We calculated the minimum direct gap and formation energy of 17 crystals of four elements with PBE in VASP, and the results are listed below.

```
crystal              minimum direct gap (eV)  formation energy (eV/atom)
Cs2ScInF6 (Fm-3m)                       4.34                     −3.0679
YScTa2O8 (I-4)                          4.03                     −3.1856
ScAl2GaN4 (Cm)                          3.15                     −1.1586
ZnCdW2O8 (P2)                           2.98                     −1.8865
La2Zr3ZnO10 (I-4m2)                     2.77                     −3.1003
ZrSnPb2O6 (I4mm)                        2.68                     −1.9544
Mg2ScGa3O8 (Cm)                         2.52                     −2.3520
Sc2GeSnO6 (R3)                          2.20                     −2.3685
Ti2SnPb3O9 (Pmm2)                       1.87                     −2.0163
Sc2AlInN4 (C2/m)                        1.83                     −1.0767
LiInPt2F8 (I422)                        1.08                     −1.6862
YSc8InN10 (P-1)                         0.93                     −1.6444
Cs3KAg2As2 (Pm)                         0.90                     −0.3684
SnPb4Te4Se (R3m)                        0.57                     −0.4115
LaTa2AlSe8 (C2)                         0.51                     −0.8408
LaSc2AlN4 (P2/m)                        0.37                     −1.2523
GeSn4Te4Se (R3m)                        0.36                     −0.2673
```

- The formation energy ranges from −3.1856 eV/atom for YScTa2O8 up to −0.2673 eV/atom for GeSn4Te4Se.
- As a rule of thumb, the minimum direct gap tends to be smaller where the formation energy is higher. There are exceptions.
- ScAl2GaN4 goes against this: its formation energy is higher than that of Ti2SnPb3O9 (−1.1586 eV/atom against −2.0163 eV/atom), yet its minimum direct gap is larger (3.15 eV against 1.87 eV).
- The 3 crystals that contain selenium have a mean formation energy of −0.5065 eV/atom. The others average −1.9370 eV/atom.